Data on crystals of space group I-4m2: maximum zone-centre phonon frequency without LO shift and elastic constant C33

Each of the 10 crystals of space group I-4m2 below appears with its maximum zone-centre phonon frequency without LO shift and elastic constant C33, computed with GFN1-xTB in tblite.

| crystal | max. phonon at Γ, no LO shift (cm⁻¹) | C33 (GPa) |
|---|---|---|
| Al5In2P7 | 397.14 | 95.3 |
| Al2GaAs2P | 389.26 | 91.2 |
| Al2GaAs3 | 352.01 | 85.4 |
| Si4Ge2PbC3 | 560.51 | 175.8 |
| Ga2InAs3 | 236.28 | 83.0 |
| AlGa2In2P5 | 388.81 | 101.9 |
| Al2InAs2P | 395.73 | 80.5 |
| Al3As2P | 400.66 | 95.3 |
| Al2InP3 | 376.80 | 93.8 |
| Si4SnC5 | 791.09 | 298.3 |

There is a tendency for the elastic constant C33 to be higher where the maximum zone-centre phonon frequency without LO shift is higher. For Al2InAs2P and Al2InP3, the tendency is reversed. Although Al2InAs2P has the higher maximum zone-centre phonon frequency without LO shift (395.73 cm⁻¹ against 376.80 cm⁻¹), its elastic constant C33 of 80.5 GPa is lower than that of Al2InP3, 93.8 GPa. At 791.09 cm⁻¹, the maximum zone-centre phonon frequency without LO shift of Si4SnC5 is the highest in the table, while Ga2InAs3 has the lowest, 236.28 cm⁻¹. The 5 crystals that contain arsenic have a mean maximum zone-centre phonon frequency without LO shift of 354.79 cm⁻¹, while the others average 502.87 cm⁻¹.